Using PBE in the unnamed plane-wave code, we calculated the density and volume per atom of 15 crystals that contain calcium, and the results are listed below. Mean atomic mass needs no calculation of the crystal. It is fixed by the formula.

| crystal | density (g/cm³) | volume per atom (Å³) | mean atomic mass (u) |
|---|---|---|---|
| Ca3H2 (P-3m1) | 1.50 | 27.08 | 24.45 |
| CaB (WC type) | 2.02 | 20.86 | 25.44 |
| CaBe2 (I4/mmm) | 2.03 | 15.86 | 19.37 |
| CaGeF4 (Immm) | 2.04 | 25.56 | 31.45 |
| CaMgSc3 (cubic perovskite) | 2.12 | 31.25 | 39.85 |
| Ca3Ni (P6_3/mmc) | 2.12 | 34.97 | 44.73 |
| CaSi2S2 (P4_2/nmc) | 2.16 | 24.63 | 32.07 |
| Ca2Se (P-4m2) | 2.21 | 39.80 | 53.04 |
| CaS2 (Cmmm) | 2.54 | 22.72 | 34.73 |
| Ca2Hf (Pn-3m) | 2.72 | 52.69 | 86.22 |
| CaGeH4 (I4_1/amd) | 2.80 | 11.53 | 19.46 |
| CaTi (P4/mmm) | 2.87 | 25.47 | 43.97 |
| Ca2Zr2N (I4/mmm) | 2.98 | 30.87 | 55.32 |
| CaGaI3 (P6_3/mmc) | 4.30 | 37.90 | 98.10 |
| BaCaGe2 (P4/mmm) | 4.69 | 28.55 | 80.67 |

In most cases, the crystals with a larger volume per atom also show a higher mean atomic mass. Exceptions exist. Take Ca3H2: its volume per atom, 27.08 Å³, is larger than that of CaS2, 22.72 Å³. Yet its mean atomic mass, 24.45 u, is lower than that of CaS2, 34.73 u. Of all entries, Ca2Hf has the largest volume per atom at 52.69 Å³, and CaGeH4 has the smallest volume per atom at 11.53 Å³.